Calculations with PET-MAD-S 1.6+D3(BJ) in UPET gave the lattice parameter a, elastic constant C33 and Debye temperature listed here. The table holds 8 crystals of space group P-4m2 that contain phosphorus.

```
crystal,a (Å),C33 (GPa),elastic Debye temperature (K)
B2PN,2.8798,505,1278.01
GaInP2,3.9816,111,345.76
GaIn5P6,4.0917,99,304.23
GaIn2As2P,4.1275,95,280.22
In3CuP2Te2,4.2520,78,232.44
LiIn3P2Te2,4.2716,56,216.50
In4SbAsP2,4.2870,80,240.10
In2SbP,4.3504,77,228.18
```

B2PN has the highest Debye temperature, at 1278.01 K. LiIn3P2Te2 has the lowest, at 216.50 K. The ranking by elastic constant C33 follows the ranking by Debye temperature exactly. No crystal is out of place.